We calculated the formation energies of 15 crystals of four elements with PBE, using Quantum ESPRESSO 7.5, and the results are listed below. The mean atomic mass does not come out of the calculations but follows from the chemical formula.

```
crystal,structure,formation energy (eV/atom),mean atomic mass (u)
Au6Pt6W3Mo,I4mm,0.33,187
Cu2Ag3PdSn2,Pm,-0.05,99
AlIn6Sb3As4,R3m,-0.18,99
NaAuBrCl,R3m,-0.84,84
TaInPb2O6,P4/mmm,-1.78,81
Al2Ga2Sb3As,Pm,-0.21,79
Ga2In2As3P,Pm,-0.28,78
CrBiPO,P4/nmm,-0.55,77
Sr6SiGeO2,Imm2,-1.37,66
Ba2LaNbO6,P4/mmm,-2.79,60
K2AgSbCl6,Fm-3m,-1.25,52
K2TaNbO6,Pmm2,-2.60,45
BaCaTi2O6,I4mm,-3.09,37
NaLiNbO2,Cm,-1.67,31
SrMgFeH6,F-43m,-0.35,19
```

- Crystals with a higher mean atomic mass tend to have a higher formation energy as well, though not in every case.
- An example that breaks the pattern: TaInPb2O6 (mean atomic mass 81 u, formation energy -1.78 eV/atom) and SrMgFeH6 (mean atomic mass 19 u, formation energy -0.35 eV/atom). Although the mean atomic mass of TaInPb2O6 is higher, its formation energy is lower.
- Crystals that contain oxygen (7 of them) have a mean formation energy of -1.98 eV/atom, whereas the other crystals average -0.35 eV/atom.